Here we list 6 crystals with the half-Heusler structure together with their density of states near the Fermi level and Fermi velocity. The values are results of r2SCAN+rVV10 calculations that we run in VASP 6.6.1. The crystal structures used here are relaxed beforehand with PBEsol. The mean atomic mass is not a calculated result. It follows from the formula.

\begin{tabular}{lrrr}
\hline
crystal & mean atomic mass (u) & DOS within 0.2 eV of the Fermi level (states/eV per atom) & mean Fermi velocity (×10⁵ m/s) \\
\hline
CoCuPt & 106 & 1.020 & 2.84 \\
AlCuPt & 95 & 0.386 & 9.37 \\
NiCuPt & 106 & 1.060 & 2.26 \\
PtIrGe & 153 & 0.298 & 10.35 \\
GaCuPt & 109 & 0.394 & 9.60 \\
CuPtIr & 150 & 1.776 & 2.47 \\
\hline
\end{tabular}

- Of all crystals in the table, CuPtIr has the highest density of states near the Fermi level (1.776 states/eV per atom) and PtIrGe the lowest (0.298 states/eV per atom).
- Crystals with a higher Fermi velocity mostly have a lower density of states near the Fermi level.
- Compare GaCuPt with AlCuPt: GaCuPt has the higher Fermi velocity, 9.60 ×10⁵ m/s against 9.37 ×10⁵ m/s, while its density of states near the Fermi level of 0.394 states/eV per atom is higher than the 0.386 states/eV per atom of AlCuPt.